We calculated band gaps for 10 crystals that contain selenium. The method was LAK and the program was VASP 6.6.1. The results are collected in the table below. These results rest on structures relaxed with PBE+D3(BJ), which is another method than the one used here. The mean atomic mass follows from the formula alone. No calculation of the crystal is needed for it.

| crystal | structure | mean atomic mass (u) | band gap (eV) |
|---|---|---|---|
| Ti4Te2Se3S3 | Pm | 64.98 | 0.00 |
| Pt4Te2Se3S3 | Pm | 114.05 | 0.00 |
| NbWSeS3 | P3m1 | 75.32 | 0.00 |
| VBiSe4 | P-6m2 | 95.97 | 0.00 |
| ZrSnSeS3 | P3m1 | 64.18 | 0.43 |
| Sb2Se3 | Pnnm | 96.09 | 0.62 |
| PtSnSe2S2 | Pm | 89.31 | 0.63 |
| W2Se3S | P-6m2 | 106.11 | 0.70 |
| MoTeSe | R3m | 100.84 | 0.74 |
| MoSeS | P6_3mc | 68.99 | 0.86 |

We find no clear trend connecting band gap and mean atomic mass for these crystals.